**Computed formation energy and band gap across crystals of space group P3m1**

For 8 crystals of space group P3m1, the formation energy and band gap shown below come from calculations with PBEsol, run in Quantum ESPRESSO 7.5. Of all the numbers in the table, only the mean atomic mass is fixed by the formula instead of calculated.

```
crystal    formation energy (eV/atom)  mean atomic mass (u)  band gap (eV)
AlGa5N6                         -0.75                    38           2.14
Y4AlInN6                        -1.25                    48           1.02
TiMoSi                          -0.10                    57           0.00
SiGe2                            0.01                    58           0.30
Al3Sb2P                         -0.20                    59           0.26
SiGe7                            0.01                    67           0.00
MgCuTe2                         -0.30                    86           0.00
MgHg2SeS2                       -0.56                    95           0.00
```

As a rule, the band gap falls as the mean atomic mass rises in this table. The tendency has exceptions, among them Al3Sb2P and TiMoSi. Although the mean atomic mass of Al3Sb2P is higher, at 59 u against 57 u, its band gap is larger: 0.26 eV against 0.00 eV. The 3 crystals that contain aluminium have a mean band gap of 1.14 eV, the others one of 0.06 eV.